**Outward shift of the neighbours and density of states near the Fermi level of carbon vacancies in crystals that contain carbon**

Here we look at 9 carbon vacancies in crystals that contain carbon. For each one, the outward shift of the neighbours and density of states near the Fermi level were computed with PBEsol, using the unnamed plane-wave code, and the results are collected in the table.

```
crystal      crystal structure                                              defect  mean outward shift of neighbours (Å)  DOS within 0.4 eV of the Fermi level (states/eV per atom)
Zr3C2                     R-3c                         C vacancy, cell of 29 atoms                                  0.06                                                      0.653
TiVC2                   P4/mmm  C vacancy (next to 4 Ti and 2 V), cell of 31 atoms                                  0.09                                                      0.385
Ti3Ta3Al2C4              P-3m1           C vacancy (site 1 of 2), cell of 47 atoms                                  0.05                                                      0.375
Ti6AlSiC4                P-6m2           C vacancy (site 2 of 2), cell of 47 atoms                                  0.06                                                      0.361
TaNb2C3                   P2/m           C vacancy (site 2 of 4), cell of 23 atoms                                  0.06                                                      0.350
Zr2CN                   P4/mmm                         C vacancy, cell of 31 atoms                                  0.08                                                      0.261
Si5Ge3C2                    Cm           C vacancy (site 1 of 2), cell of 29 atoms                                 -0.08                                                      0.185
TaSi4C5                    R3m           C vacancy (site 2 of 5), cell of 39 atoms                                 -0.15                                                      0.185
Si2GeC                      Cm           C vacancy (site 2 of 3), cell of 35 atoms                                 -0.09                                                      0.175
```

Start by finding the ends of the range. The C vacancy in TiVC2 has the largest outward shift of the neighbours in the table, 0.09 Å, and the C vacancy in TaSi4C5 has the smallest outward shift of the neighbours, -0.15 Å. A crystal with a larger outward shift of the neighbours will, more often than not, also have a higher density of states near the Fermi level. Not every pair follows this rule. The C vacancy in Zr2CN has a larger outward shift of the neighbours than the C vacancy in Ti3Ta3Al2C4 (0.08 Å against 0.05 Å), yet its density of states near the Fermi level is lower: 0.261 states/eV per atom against 0.375 states/eV per atom. Averaged over the 4 crystals that contain silicon, the outward shift of the neighbours is -0.07 Å, compared with 0.07 Å for the remaining crystals.